Using VASP, the maximum gap near the Fermi level and maximum shift of a host atom were calculated at the LDA level for 12 aluminium vacancies, and the values are summarised in the following table.

| crystal | crystal structure | defect | max. gap near the Fermi level (eV) | max. shift of a host atom (Å) |
|---|---|---|---|---|
| Al2AsP | P3m1 | Al vacancy (next to 3 As and 1 P), cell of 31 atoms | 1.06 | 0.17 |
| Al3InN4 | Pm-3m | Al vacancy, cell of 31 atoms | 2.45 | 0.20 |
| GaAl3N4 | P-43m | Al vacancy, cell of 31 atoms | 2.71 | 0.21 |
| AlN | wurtzite | Al vacancy, cell of 35 atoms | 3.66 | 0.22 |
| AlAs | wurtzite | Al vacancy, cell of 47 atoms | 1.42 | 0.31 |
| AlSb | wurtzite | Al vacancy, +2.25% biaxial strain in the (0001) plane, cell of 35 atoms | 0.47 | 0.33 |
| Al3Sb2As | Imm2 | Al vacancy (next to 2 As and 2 Sb), cell of 29 atoms | 0.88 | 0.35 |
| Al3In2As3P2 | R3m | Al vacancy (next to 1 As and 3 P), cell of 29 atoms | 0.91 | 0.35 |
| InAlSb2 | P-4m2 | Al vacancy, cell of 31 atoms | 0.38 | 0.39 |
| Al5GaSb4As2 | C2 | Al vacancy (site 5 of 5), cell of 35 atoms | 0.41 | 0.41 |
| Al2SbAs | R3m | Al vacancy (next to 3 As and 1 Sb), +1.5% biaxial strain in the (0001) plane, cell of 51 atoms | 0.55 | 0.73 |
| Al2In3AsP4 | R3m | Al vacancy (site 1 of 2), cell of 29 atoms | 0.24 | 1.98 |

A larger maximum shift of a host atom is, on the whole, accompanied by a smaller maximum gap near the Fermi level. This tendency is not without exceptions. The Al vacancy in AlN has a larger maximum shift of a host atom than the Al vacancy in Al2AsP (0.22 Å against 0.17 Å), yet its maximum gap near the Fermi level is larger (3.66 eV against 1.06 eV). A further exception is the Al vacancy in Al2SbAs: its maximum shift of a host atom of 0.73 Å is larger than that of the Al vacancy in InAlSb2 (0.39 Å), yet its maximum gap near the Fermi level, 0.55 eV, is larger than the 0.38 eV found for the Al vacancy in InAlSb2. The mean maximum shift of a host atom is 0.83 Å for the 3 crystals that contain phosphorus and 0.35 Å for those that do not. At 1.98 Å, the maximum shift of a host atom of the Al vacancy in Al2In3AsP4 is the largest in the set. The smallest value, 0.17 Å, belongs to the Al vacancy in Al2AsP.